Calculated band gap and electron affinity of sheets that contain selenium

The table below lists the band gap and electron affinity of 6 sheets that contain selenium, all calculated with LDA in VASP. The crystal structures had been relaxed with PBE+D3(BJ) before these calculations.

```
crystal                         form  band gap (eV)  electron affinity (eV)
ZrHf2Se6                    3 layers           0.20                     5.5
HfSe2                       5 layers           0.21                     5.4
WSeS                        4 layers           0.73                     5.2
NbSe2Br2                    2 layers           0.88                     4.5
WMoSe4                      3 layers           0.91                     4.3
GaSe      parallel, Se over a hollow           1.30                     4.4
```

There is a rough trend that the electron affinity is smaller where the band gap is larger. GaSe and WMoSe4 go the other way. Although the band gap of GaSe (1.30 eV) is larger than that of WMoSe4 (0.91 eV), the electron affinity of GaSe (4.4 eV) is larger than that of WMoSe4 (4.3 eV). The electron affinity ranges from 4.3 eV for WMoSe4 up to 5.5 eV for ZrHf2Se6.